### Volume per atom, maximum atomic spin moment, band gap on the k-point mesh and lattice parameter b of crystals of space group Fdd2 that contain germanium

The table lists the volume per atom, maximum atomic spin moment, band gap on the k-point mesh and lattice parameter b of 7 crystals of space group Fdd2 that contain germanium, calculated with PBE+U in VASP. Zero stands for any gap under 0.1 eV.

```
crystal,volume per atom (Å³),max. spin moment of an atom (μB),gap on the k-point mesh (eV),b (Å)
Na2CoGe2O6,14.5,2.7,1.99,21.96
NiAg2Ge2O6,14.7,1.8,0.81,22.60
Gd2Pt2Ge,21.4,7.0,0.00,15.69
MnTl2Ge2O6,17.9,4.6,2.37,24.84
Eu2YSi2Ge3,23.6,6.7,0.00,18.06
Na2NiGe2O6,14.0,1.8,2.70,21.69
Gd2Pd2Ge,21.4,7.0,0.00,15.55
```

In most cases, a crystal with a larger lattice parameter b has a smaller maximum atomic spin moment. MnTl2Ge2O6 has a larger lattice parameter b than Na2NiGe2O6 (24.84 Å against 21.69 Å). Its maximum atomic spin moment, at 4.6 μB, is nevertheless larger than the 1.8 μB of Na2NiGe2O6. The 4 crystals that contain oxygen have a mean lattice parameter b of 22.77 Å. The others average 16.43 Å. Of the crystals listed, MnTl2Ge2O6 has the largest lattice parameter b, at 24.84 Å, and Gd2Pd2Ge the smallest, at 15.55 Å.